## A look at volume per atom and density in crystals that contain nickel

For 9 crystals that contain nickel, we calculated the volume per atom and density. The calculations used r2SCAN and were carried out in the unnamed code. Unlike the other columns, the mean atomic mass is not a calculated value. It is read off the formula.

| crystal | mean atomic mass (u) | volume per atom (Å³) | density (g/cm³) |
|---|---|---|---|
| NiAuSn8 (C222) | 120.5 | 24.1 | 8.308 |
| NiCu3Ag2Sn2 (R3m) | 87.8 | 15.5 | 9.395 |
| In2CoNi (P4/mmm) | 86.8 | 15.2 | 9.482 |
| LaNi2SiSn (I4mm) | 80.6 | 18.5 | 7.248 |
| LaGaNi2Si (I4mm) | 70.8 | 17.0 | 6.912 |
| BaNiS3 (P6_3/mmc) | 58.4 | 21.7 | 4.471 |
| Al3NiCuRu (P4mm) | 50.7 | 12.7 | 6.628 |
| Ni3N (P6_322) | 47.5 | 9.6 | 8.221 |
| CoNiSi4 (P4/nmm) | 38.3 | 12.7 | 5.027 |

The density spans a range from 4.471 g/cm³ for BaNiS3 to 9.482 g/cm³ for In2CoNi. Look down the table, and a pattern appears. A higher density generally goes with a higher mean atomic mass. The tendency does not hold for In2CoNi and NiAuSn8. Of the two, In2CoNi has the higher density, at 9.482 g/cm³ compared with 8.308 g/cm³. But its mean atomic mass of 86.8 u is lower than the 120.5 u of NiAuSn8. The atoms of NiAuSn8 are heavier than those of In2CoNi, yet NiAuSn8 is the less dense of the two. The reason is space. Each atom in NiAuSn8 takes up 24.1 Å³, against 15.2 Å³ in In2CoNi. Density is mean atomic mass divided by volume per atom, so the extra room outweighs the extra mass. Ni3N and LaGaNi2Si likewise do not fit. The density of Ni3N (8.221 g/cm³) is higher than that of LaGaNi2Si (6.912 g/cm³). The mean atomic mass of Ni3N (47.5 u) is nevertheless lower than that of LaGaNi2Si (70.8 u). LaGaNi2Si is built from heavier atoms than Ni3N. Even so, its density is lower. Each atom in LaGaNi2Si has 17.0 Å³ of room, while in Ni3N it has only 9.6 Å³. Because density is mass per volume, the looser packing decides the outcome. By density, NiAuSn8 and Ni3N are close to twins, at 8.308 g/cm³ and 8.221 g/cm³. By mean atomic mass, they are clearly apart, at 120.5 u and 47.5 u.